**Crystals that contain lead: computed mean nearest-neighbour distance and formation energy**

We calculate the mean nearest-neighbour distance and formation energy of 12 crystals that contain lead with MACE-MPA-0+D3(BJ), using MACE, and collect the results in the table below.

```
crystal        structure  mean nearest-neighbour distance (Å)  formation energy (eV/atom)
Zn5PbS6             P3m1                                2.366                       -0.76
CdPb3O4             P4mm                                2.310                       -1.16
SiPbCl6             P312                                2.325                       -1.24
SnPbBi2O6             R3                                2.200                       -1.50
KYPb2O6            I-42m                                2.258                       -1.79
Hf2TiSnPb4O12       I4mm                                2.095                       -2.43
ScNbPb2O6           Pmm2                                2.063                       -2.45
Ba4HfSnPb2O12     I4/mmm                                2.269                       -2.48
ZrTiPb2O6            R3m                                2.069                       -2.57
Zr2SiPbO8            I-4                                1.919                       -2.76
BaZrHfPbO6          Pmmm                                2.257                       -3.11
CaZrHfPbO6           I-4                                2.175                       -3.11
```

Averaging over the 4 crystals that contain zirconium, we obtain a formation energy of -2.89 eV/atom. The remaining crystals average -1.73 eV/atom. In most cases a higher formation energy comes with a larger mean nearest-neighbour distance. ScNbPb2O6 departs from this tendency. Its formation energy is higher than that of BaZrHfPbO6 (-2.45 eV/atom against -3.11 eV/atom), but its mean nearest-neighbour distance is smaller (2.063 Å against 2.257 Å). A further exception appears for SnPbBi2O6 and Ba4HfSnPb2O12. Although SnPbBi2O6 has the higher formation energy, with -1.50 eV/atom against -2.48 eV/atom for Ba4HfSnPb2O12, the calculation gives SnPbBi2O6 a mean nearest-neighbour distance of 2.200 Å, which is smaller than the 2.269 Å of Ba4HfSnPb2O12.